The table lists density, formation energy and mean nearest-neighbour distance for 9 crystals of three elements. All values were calculated with RPBE in SIESTA 5.4.2. Usually, RPBE gives slightly larger volumes than measured. As a result, densities are slightly too low.

| crystal | structure | density (g/cm³) | formation energy (eV/atom) | mean nearest-neighbour distance (Å) |
|---|---|---|---|---|
| Ni6WMo | P-6m2 | 10.7 | -0.034 | 2.55 |
| InNiCu | P3m1 | 8.5 | 0.103 | 2.61 |
| HfTi2N3 | C2/c | 8.2 | -1.730 | 2.17 |
| HfWO5 | Pm | 7.4 | -2.596 | 1.91 |
| LiLa2Rh2 | P4/mbm | 6.8 | -0.516 | 2.96 |
| Mg2CdPb | Pmm2 | 6.0 | -0.048 | 3.19 |
| Ni3RuSi8 | Cmmm | 4.9 | -0.275 | 2.39 |
| ZrTi3Si8 | Pmm2 | 4.2 | -0.546 | 2.54 |
| Al2PN | P3m1 | 2.6 | -0.684 | 2.05 |

Of all the crystals here, InNiCu has the highest formation energy. Its value is 0.103 eV/atom. The lowest formation energy is that of HfWO5, -2.596 eV/atom. As a rule, a higher formation energy goes with a larger mean nearest-neighbour distance. Some crystals may not follow it. Ni6WMo goes against this. Its formation energy is higher than that of LiLa2Rh2, -0.034 eV/atom against -0.516 eV/atom. Yet its mean nearest-neighbour distance is smaller: 2.55 Å against 2.96 Å. The same happens with InNiCu and Mg2CdPb. Here InNiCu has a higher formation energy (0.103 eV/atom, compared with -0.048 eV/atom for Mg2CdPb). Its mean nearest-neighbour distance, however, is smaller. The values are 2.61 Å for InNiCu and 3.19 Å for Mg2CdPb. Of the crystals listed, 3 contain nickel. On average their formation energy is -0.069 eV/atom, against -1.020 eV/atom for the rest.